# Bulk modulus and volume per atom of crystals that contain gallium, as calculated

For 8 crystals that contain gallium we calculated the bulk modulus and volume per atom with r2SCAN+D3(BJ) in the unnamed plane-wave code, and the table collects the results. The column with the mean atomic mass needs no calculation at all. You can read it off the formula.

| crystal | structure | bulk modulus (GPa) | mean atomic mass (u) | volume per atom (Å³) |
|---|---|---|---|---|
| GaInSb2 | R3m | 49 | 107.02 | 31.523 |
| GaGeTe3 | P-31m | 28 | 105.03 | 29.891 |
| Ga4SeS3 | Cm | 34 | 56.76 | 22.278 |
| Sr6GaN5 | P6_3/mcm | 69 | 55.46 | 20.567 |
| GaInCu2O4 | P-3m1 | 156 | 46.95 | 12.137 |
| GaN | wurtzite | 201 | 41.87 | 11.272 |
| Al2Ga3InN6 | C2/m | 245 | 38.50 | 9.497 |
| GaAlN2 | R-3m | 267 | 31.18 | 8.716 |

As a rough pattern, crystals with a higher bulk modulus tend to have a smaller volume per atom, though not every pair follows it. GaInSb2 and GaGeTe3 go against the trend. GaInSb2 has the higher bulk modulus of the two (49 GPa versus 28 GPa), but its volume per atom of 31.523 Å³ is larger than the 29.891 Å³ we get for GaGeTe3. If we split the table, the 4 crystals that contain nitrogen average 196 GPa in bulk modulus, and the others average 67 GPa.